## Calculated ionisation energy and band gap for a set of films that contain oxygen

The following table summarizes calculated ionisation energy and band gap for 9 films that contain oxygen. The calculations employed BLYP as implemented in SIESTA. Prior to these calculations, all structures had been relaxed using r2SCAN.

| crystal | crystal structure | film | ionisation energy (eV) | band gap (eV) |
|---|---|---|---|---|
| TiO2(010) | Pbca | 13.8 Å | 7.45 | 2.3 |
| LuVO4(110) | I4_1/amd | 5.0 Å | 7.23 | 3.1 |
| TaInO4(001) | P2/c | 10.3 Å | 6.40 | 2.7 |
| Au2O3(010) | Fdd2 | 6.4 Å | 6.34 | 0.2 |
| In2O3(010) | Pbcn | 8.3 Å | 5.99 | 0.4 |
| NaNO2(010) | Imm2 | 10.8 Å | 5.91 | 2.0 |
| NaNbO3(11-20) | R3c | 5.5 Å | 5.40 | 3.3 |
| LaClO(100) | P4/nmm | 12.4 Å | 5.36 | 4.1 |
| Ta2O5(010) | Cmmm | 6.5 Å | 5.13 | 1.8 |

Among the crystals considered, TiO2(010) has the highest ionisation energy (7.45 eV), while Ta2O5(010) has the lowest (5.13 eV). Within this table, no clear relation between the ionisation energy and the band gap is apparent.